## Young's modulus and minimum optical phonon frequency of crystals of space group R3 that contain oxygen

Calculated values only: Young's modulus and minimum optical phonon frequency of 11 crystals of space group R3 that contain oxygen, obtained with SevenNet at the SevenNet-0 level.

| crystal | Young's modulus (GPa) | min. optical phonon at Γ (cm⁻¹) |
|---|---|---|
| YScAl2O6 | 236.1 | 146.90 |
| Sc3AlO6 | 219.7 | 203.93 |
| Mg2TiSiO6 | 214.6 | 196.52 |
| Mg2SiSnO6 | 202.8 | 184.31 |
| LiTi2InO6 | 145.1 | 164.10 |
| LiGaSn2O6 | 142.9 | 132.53 |
| Sc2TiBiO6 | 124.2 | 66.27 |
| GaHgSn2O6 | 112.3 | 66.38 |
| Li7TiO6 | 96.3 | 125.87 |
| KNaBi2O6 | 57.1 | 90.55 |
| TaNbAg2O6 | 54.7 | 49.22 |

Broadly, where the minimum optical phonon frequency is higher, the Young's modulus is higher too. Mg2TiSiO6 and YScAl2O6 go against this: Mg2TiSiO6 has the higher minimum optical phonon frequency (196.52 cm⁻¹ against 146.90 cm⁻¹), yet its Young's modulus is lower, 214.6 GPa against 236.1 GPa. Of all entries, YScAl2O6 has the highest Young's modulus (236.1 GPa) and TaNbAg2O6 the lowest (54.7 GPa).